The data set contains 15 crystals that contain tantalum. For each, the Debye temperature and Poisson's ratio were calculated with PBEsol, using the unnamed plane-wave code. The data set includes crystals that exist only on paper. Whether each of them can be made is not something these calculations reveal.

\begin{tabular}{lrr}
\hline
crystal & elastic Debye temperature (K) & Poisson's ratio \\
\hline
Ta3Mo3CN5 (P2) & 662 & 0.24 \\
HfTaNb2C4 (P4/mmm) & 659 & 0.21 \\
TiTaWC3 (Imm2) & 655 & 0.23 \\
Ta2NbCN2 (Pm) & 556 & 0.26 \\
Ba2TaAlO6 (P4/mmm) & 549 & 0.23 \\
MgZrTa2O8 (P2) & 456 & 0.32 \\
NaTaO3 (R3c) & 451 & 0.29 \\
ScTaMnCo (P4mm) & 381 & 0.31 \\
TiTa2NbGe4 (I-4m2) & 324 & 0.33 \\
Ta4NiPt (I422) & 323 & 0.32 \\
Ta3Pd (Pm-3n) & 313 & 0.32 \\
TaNbW2 (Heusler) & 306 & 0.35 \\
La2TaNbS8 (C2) & 283 & 0.33 \\
TaNb (CsCl type) & 258 & 0.38 \\
YTaO4 (Pmn2\_1) & 250 & 0.42 \\
\hline
\end{tabular}

In general, a higher Debye temperature is accompanied by a lower Poisson's ratio, with some exceptions. The tendency does not hold for MgZrTa2O8 and ScTaMnCo. Although the Debye temperature of MgZrTa2O8 is higher (456 K compared with 381 K), its Poisson's ratio, 0.32, is higher than that of ScTaMnCo, 0.31. The Debye temperature ranges from 250 K for YTaO4 to 662 K for Ta3Mo3CN5.